Computed Debye temperature, Young's modulus and density for crystals that contain lead

Below are the calculated Debye temperature, Young's modulus and density of 9 crystals that contain lead. All values come from PET-OMAD-S calculations in UPET 0.3.1.

```
crystal                    elastic Debye temperature (K)  Young's modulus (GPa)  density (g/cm³)
YAuPb (half-Heusler)                               199.9                  87.40             10.7
Mg3PbS4 (Pm-3m)                                    378.0                 102.04              4.2
Zr2AlRh4Pb (R-3m)                                  215.5                  77.95             10.4
Pb4TeSe3 (Pm-3m)                                   171.2                  55.09              8.3
GaCu6Pb (Pmm2)                                     260.9                  94.25             10.2
BaSrPb6 (Fm-3m)                                    131.3                  39.56              9.8
RbPbI3 (cubic perovskite)                          108.7                  17.25              4.6
Ge9Pb (Cm)                                         262.3                  78.44              5.9
MgSn2PbTe4 (Imma)                                  196.1                  58.01              6.7
```

The Young's modulus and the Debye temperature tend to rise together: a higher Young's modulus usually comes with a higher Debye temperature. YAuPb and Zr2AlRh4Pb run against this tendency. The Young's modulus is 87.40 GPa for YAuPb and 77.95 GPa for Zr2AlRh4Pb, but the Debye temperature of YAuPb, 199.9 K, is lower than that of Zr2AlRh4Pb, 215.5 K. Of the crystals listed, Mg3PbS4 has the highest Debye temperature (378.0 K) and RbPbI3 the lowest (108.7 K).